Calculated with SevenNet-l3i5 in SevenNet 0.13.0, the formation energy and lattice parameter a of 11 crystals of space group F-43m that contain ruthenium are collected in the table below.

```
crystal     formation energy (eV/atom)  a (Å)
CoNi2Ru                         0.1848  5.696
ZnCoRuSi                       -0.3128  5.822
ZnCoRuGe                       -0.1416  5.915
MgZrAlRu                       -0.2807  6.519
MgZrGaRu                       -0.3250  6.520
MgZrInRu                       -0.1659  6.731
MgZrRuSn                       -0.1773  6.753
BaCaAlRuO6                     -2.2258  7.840
BaCaGaRuO6                     -1.9067  7.958
CaZrRuPbO6                     -2.0250  8.132
BaCaInRuO6                     -1.8111  8.211
```

- The largest lattice parameter a in the table belongs to BaCaInRuO6 (8.211 Å), the smallest to CoNi2Ru (5.696 Å).
- As a general tendency, a higher formation energy goes with a smaller lattice parameter a in this table.
- Compare MgZrInRu with ZnCoRuSi. The formation energy of MgZrInRu is higher (-0.1659 eV/atom against -0.3128 eV/atom), yet its lattice parameter a (6.731 Å) is larger than that of ZnCoRuSi (5.822 Å).
- Likewise, BaCaInRuO6 shows a higher formation energy than BaCaAlRuO6 (-1.8111 eV/atom vs. -2.2258 eV/atom), while its lattice parameter a is larger (8.211 Å vs. 7.840 Å).
- The series MgZrAlRu 6.519 Å, MgZrGaRu 6.520 Å, MgZrInRu 6.731 Å replaces one element by the next one down its group, and lattice parameter a grows at each step.
- For the 4 entries that contain calcium, the mean lattice parameter a comes to 8.035 Å. For the rest it is 6.279 Å.